## Maximum atomic spin moment, density of states near the Fermi level and degree of spin polarisation near the Fermi level of crystals of three elements, calculated

The table below lists maximum atomic spin moment, density of states near the Fermi level and degree of spin polarisation near the Fermi level for 8 crystals of three elements. All values were calculated with PW91 in SIESTA. Structures were not relaxed in these runs. They had been relaxed earlier with PBEsol.

| crystal | max. spin moment of an atom (μB) | DOS within 0.2 eV of the Fermi level (states/eV per atom) | degree of spin polarisation (%) |
|---|---|---|---|
| CoNi6Pt (P4/mmm) | 1.80 | 1.40 | 73.5 |
| Fe5Co3Pt2 (P4/mmm) | 3.06 | 0.69 | 56.4 |
| CoIr2Ru3 (P-3m1) | 1.32 | 1.06 | 8.9 |
| Mn4CdS5 (R-3m) | 4.20 | 0.44 | 13.6 |
| ZrCrN2 (P-3m1) | 2.38 | 0.33 | 44.3 |
| Fe2TeSe (P-6m2) | 2.14 | 0.99 | 39.2 |
| Fe2PdPt (Pmmm) | 2.94 | 0.64 | 50.6 |
| HfCo2Cu (P3m1) | 1.71 | 0.87 | 44.7 |

- CoNi6Pt has the highest density of states near the Fermi level in the table, at 1.40 states/eV per atom. ZrCrN2 has the lowest, at 0.33 states/eV per atom.
- Crystals with a larger maximum atomic spin moment mostly have a lower density of states near the Fermi level.
- An exception: Fe5Co3Pt2 has a larger maximum atomic spin moment than ZrCrN2 (3.06 μB, 2.38 μB), but a higher density of states near the Fermi level (0.69 states/eV per atom, 0.33 states/eV per atom).
- Mean density of states near the Fermi level: 1.00 states/eV per atom for the 4 crystals that contain cobalt, 0.60 states/eV per atom for the rest.